This table holds calculated minimum optical phonon frequency, band gap and lattice parameter a for 7 crystals of space group P3m1 that contain phosphorus. The method is RPBE, the program SIESTA.

| crystal | min. optical phonon at Γ (cm⁻¹) | band gap (eV) | a (Å) |
|---|---|---|---|
| B2PN | 277 | 0.7 | 2.9148 |
| Al2PN | 146 | 0.0 | 3.5125 |
| AlBP2 | 135 | 0.7 | 3.5532 |
| AlGaInP3 | 62 | 1.0 | 4.0418 |
| GaIn2As2P | 42 | 0.0 | 4.2913 |
| In2AsP | 38 | 0.0 | 4.3439 |
| In2SbP | 40 | 0.0 | 4.5077 |

Crystals with a higher minimum optical phonon frequency mostly have a smaller lattice parameter a. One exception is In2SbP. Its minimum optical phonon frequency is higher than that of In2AsP, 40 cm⁻¹ against 38 cm⁻¹, but its lattice parameter a is larger, 4.5077 Å against 4.3439 Å. Band gaps calculated with RPBE are usually smaller than measured ones.